The table below contains 8 films that contain barium. For each of them it gives the work function and density of states near the Fermi level, which were calculated with PBEsol using Quantum ESPRESSO 7.5. The geometries were not relaxed with the method used for the values here, but with PBE.

| crystal | crystal structure | film | work function (eV) | DOS within 0.2 eV of the Fermi level (states/eV per atom) |
|---|---|---|---|---|
| BaPb(010) | Cmcm | 19.4 Å | 2.1 | 0.4 |
| Ba2PdO3(100) | Immm | 9.7 Å | 2.6 | 0.3 |
| Ba2AlAs(010) | Amm2 | 12.7 Å | 2.9 | 0.8 |
| BaSi(100) | – | 8 Å, Ba at the surface | 3.1 | 0.9 |
| BaSr2Si3(100) | – | 8 Å, Sr at the surface | 3.4 | 0.8 |
| BaCa2Si3(100) | – | 8 Å, Ca at the surface | 3.6 | 0.7 |
| BaY2Si3(100) | – | 8 Å, Y at the surface | 3.9 | 1.1 |
| Ba6Pd5Pb4O15(100) | – | 10 Å, Pb at the surface | 4.1 | 0.3 |

In this table, the density of states near the Fermi level and the work function show no clear relation to each other. Ba6Pd5Pb4O15(100) has the largest work function in this set, 4.1 eV, while BaPb(010) has the smallest, 2.1 eV.